## Elastic constant C33 and minimum optical phonon frequency computed for crystals of space group P3m1

Below are elastic constant C33 and minimum optical phonon frequency of 8 crystals of space group P3m1. All values were calculated in UPET 0.3.1 with PET-MAD-S 1.6+D3(BJ).

| crystal | C33 (GPa) | min. optical phonon at Γ (cm⁻¹) |
|---|---|---|
| CuBiAsCl | 38 | 34.73 |
| HfPI | 39 | 85.33 |
| TiSn2Se2S4 | 41 | 23.55 |
| Ge4SeS7 | 51 | 20.40 |
| ZnCdAsI | 54 | 30.56 |
| Mg2TeS | 75 | 68.59 |
| Mg3Se2S | 88 | 48.56 |
| Zn2TeSe | 111 | 49.97 |

HfPI has the highest minimum optical phonon frequency (85.33 cm⁻¹), Ge4SeS7 the lowest minimum optical phonon frequency (20.40 cm⁻¹). Here the elastic constant C33 says little about the minimum optical phonon frequency. The mean minimum optical phonon frequency is 35.62 cm⁻¹ among the 4 crystals that contain selenium and 54.80 cm⁻¹ among the others.